# Computed mean nearest-neighbour distances of selected crystals of space group I4_1/amd

For 16 crystals of space group I4_1/amd, the mean nearest-neighbour distances were calculated in MACE with MACE-MPA-0. The results are tabulated here. Unlike the other columns, the mean atomic mass follows directly from the formula.

```
crystal	mean atomic mass (u)	mean nearest-neighbour distance (Å)
NaBiTe2	121.79	3.140
NdAgO2	71.03	2.410
BaWO4	64.19	1.970
NiCu	61.12	2.523
CaAg2O2	57.56	2.145
TaGaO4	52.44	1.862
SnO2	50.24	2.078
ZrSnO4	45.66	1.997
TaAlO4	45.32	1.798
RuO2	44.36	1.988
TaBO4	42.63	1.575
MoB2	39.19	1.965
LaNO4	36.15	1.568
V2H	34.30	1.808
ScNO4	20.49	1.517
CaLi4N2	13.69	2.021
```

Where the mean atomic mass is higher, the mean nearest-neighbour distance is usually larger too. TaAlO4 has a higher mean atomic mass than CaLi4N2 (45.32 u against 13.69 u). Its mean nearest-neighbour distance is nevertheless smaller: 1.798 Å against 2.021 Å.